The following table reports calculated values of the electron affinity, band gap and ionisation energy for 10 films that contain germanium, obtained at the r2SCAN level in VASP 6.6.1. The structures had been optimised beforehand with PBEsol, a different method from that of the present calculations.

| crystal | crystal structure | film | electron affinity (eV) | band gap (eV) | ionisation energy (eV) |
|---|---|---|---|---|---|
| SiGeO4(001) | P-42_1m | 5.6 Å | 5.0 | 3.50 | 8.5 |
| Al2SiGeO7(010) | Cm | 11.8 Å | 3.9 | 3.60 | 7.5 |
| GeSe2(110) | I-42d | 10.2 Å | 4.7 | 1.67 | 6.3 |
| PtGeO3(010) | Cc | 17.6 Å | 5.3 | 0.66 | 5.9 |
| SiGeSn(100) | Imm2 | 4.1 Å, H-capped | 3.0 | 2.09 | 5.1 |
| GeSnTeS(11-20) | R3m | 4.2 Å | 3.8 | 1.25 | 5.0 |
| SiGe(001) | C2/m | 13.4 Å, H-capped | 3.7 | 1.18 | 4.9 |
| GeSn(11-20) | R-3m | 6.5 Å, H-capped | 3.7 | 1.11 | 4.8 |
| Si3Ge2Sn(100) | Imm2 | 8.0 Å, H-capped | 3.5 | 1.09 | 4.6 |
| GeSn4Te5(11-20) | R-3m | 4.4 Å | 3.8 | 0.74 | 4.5 |

On the whole, the band gap and the ionisation energy rise together: where the band gap is larger, the ionisation energy is usually higher too. One departure from the trend concerns SiGe(001) and PtGeO3(010). Although the band gap of SiGe(001) is larger, at 1.18 eV compared with 0.66 eV, its ionisation energy is lower, 4.9 eV against 5.9 eV. PtGeO3(010) has the smallest band gap in the table, 0.66 eV, whereas that of Al2SiGeO7(010), 3.60 eV, is the largest. A mean band gap of 2.59 eV is found for the 3 crystals that contain oxygen, whereas the others reach an average of 1.30 eV.